Below are PBE values of effective hole mass and mean nearest-neighbour distance for 9 crystals that contain antimony, obtained with CP2K 2026.2.

| crystal | hole mass (mₑ) | mean nearest-neighbour distance (Å) |
|---|---|---|
| NbSbO5 (Cc) | 3.12 | 1.941 |
| TaNbSb2O10 (P1) | 2.57 | 1.945 |
| VBi2SbO8 (P-1) | 2.95 | 1.981 |
| PbBiSbO6 (P312) | 0.71 | 2.136 |
| Sr2YSbO6 (Fm-3m) | 1.38 | 2.225 |
| Co2SbAsS2 (P2_1) | 0.56 | 2.346 |
| GeSnSb4S8 (P1) | 0.63 | 2.473 |
| Al8Sb4AsP3 (I-4m2) | 0.22 | 2.502 |
| Sc2BiSbTe4Se2 (Pm) | 0.29 | 2.834 |

Where the mean nearest-neighbour distance is larger, the effective hole mass is usually smaller. One departure: VBi2SbO8 exceeds TaNbSb2O10 in mean nearest-neighbour distance (1.981 Å against 1.945 Å), while its effective hole mass of 2.95 mₑ is larger than the 2.57 mₑ of TaNbSb2O10. Sc2BiSbTe4Se2 has the largest mean nearest-neighbour distance (2.834 Å), NbSbO5 the smallest (1.941 Å).